Below are the net spin moment per atom and mean nearest-neighbour distance of 16 crystals of two elements, each calculated with PBE+D3(BJ) using the unnamed plane-wave code.

| crystal | net moment per atom (μB) | mean nearest-neighbour distance (Å) |
|---|---|---|
| CrBr2 (C2/m) | 1.33 | 2.53 |
| CrF2 (P2_1/c) | 1.33 | 1.98 |
| VS2 (Pa-3) | 1.00 | 2.26 |
| CrI3 (P3_112) | 0.75 | 2.71 |
| NiCl2 (R-3m) | 0.67 | 2.39 |
| MnS (P4/nmm) | 0.62 | 2.23 |
| FeSe2 (P6_3/mmc) | 0.61 | 2.41 |
| FeSe2 (CdI2 type) | 0.48 | 2.39 |
| AgRu3 (Cu3Au type) | 0.43 | 2.72 |
| CuCl2 (CdI2 type) | 0.33 | 2.42 |
| CuCl2 (C2/m) | 0.33 | 2.28 |
| VS2 (Imma) | 0.33 | 2.21 |
| TiCl3 (R-3) | 0.25 | 2.41 |
| TiBr3 (R-3) | 0.25 | 2.57 |
| VTe2 (CdI2 type) | 0.25 | 2.68 |
| CoS (P4/nmm) | 0.20 | 2.17 |

Sorting by mean nearest-neighbour distance does not bring the net spin moment per atom into any recognisable order. The crystals that contain chromium, 3 in number, average 1.14 μB in net spin moment per atom, while the rest average 0.44 μB. VS2 (Pa-3) and CuCl2 (C2/m) have nearly the same mean nearest-neighbour distance (2.26 Å and 2.28 Å), but clearly different net spin moments per atom: 1.00 μB and 0.33 μB.